Using the unnamed code with PBE, the densities were calculated for 15 crystals with the cubic perovskite structure that contain sulfur, and the results are collected in the table below. The mean atomic mass in the table is not a result of the calculations. It follows directly from the formula of each crystal.

| crystal | mean atomic mass (u) | density (g/cm³) |
|---|---|---|
| ScBS3 | 30.4 | 3.322 |
| TiAsS3 | 43.8 | 3.540 |
| SrSnS3 | 60.5 | 3.911 |
| EuYS3 | 67.4 | 4.031 |
| YGaS3 | 51.0 | 4.102 |
| ZrInS3 | 60.4 | 4.266 |
| AgPdS3 | 62.1 | 4.734 |
| MgPtS3 | 63.1 | 4.872 |
| TaCrS3 | 65.8 | 4.968 |
| TaCoS3 | 67.2 | 5.110 |
| HfTiS3 | 64.5 | 5.491 |
| TaInS3 | 78.4 | 5.733 |
| ZrTaS3 | 73.7 | 5.767 |
| HfVS3 | 65.1 | 5.815 |
| PdPtS3 | 79.5 | 6.367 |

Crystals with a higher mean atomic mass mostly have a higher density as well, although this is a tendency and not a strict rule. EuYS3 departs from this tendency: its mean atomic mass is higher than that of MgPtS3 (67.4 u against 63.1 u), yet its density is lower (4.031 g/cm³ against 4.872 g/cm³). Although the atoms of EuYS3 are heavier, it is the less dense of the two because they take up more room, with a volume per atom of 27.77 Å³ compared with 21.51 Å³ for MgPtS3. Density is the mean atomic mass divided by the volume per atom, so the larger volume explains the result. A further exception is SrSnS3. Its mean atomic mass is higher than that of YGaS3 (60.5 u compared with 51.0 u), yet its density (3.911 g/cm³) is lower than that of YGaS3 (4.102 g/cm³). The heavier atoms of SrSnS3 would on their own raise the density, but they take up more room, at 25.69 Å³ per atom against 20.63 Å³ for YGaS3. As density is the mean atomic mass divided by the volume per atom, this is why SrSnS3 ends up the less dense of the two. The mean density is 5.394 g/cm³ for the 4 crystals that contain tantalum and 4.586 g/cm³ for the others.